Here are 6 crystals of two elements, with their effective hole mass and electronic permittivity as calculated with LDA using Quantum ESPRESSO 7.5. Before these calculations, the crystal structures had been relaxed with PBE+D3(BJ). Of all the numbers in the table, only the mean atomic mass is fixed by the formula instead of calculated.

```
crystal	structure	mean atomic mass (u)	hole mass (mₑ)	electronic relative permittivity
AuBr	P4_2/ncm	138.44	0.65	6.7
WS2	P6_3/mmc	82.65	0.63	11.9
MoS2	P6_3/mmc	53.36	0.70	13.0
AuI	P4_2/ncm	161.94	0.47	8.0
HfS2	CdI2 type	80.87	0.65	9.7
MoSe2	P6_3/mmc	84.63	0.91	14.5
```

Where the electronic permittivity is higher, the effective hole mass is mostly larger too. WS2 and AuBr go against this tendency. WS2 has the higher electronic permittivity (11.9 against 6.7), yet its effective hole mass is smaller than that of AuBr: 0.63 mₑ compared with 0.65 mₑ.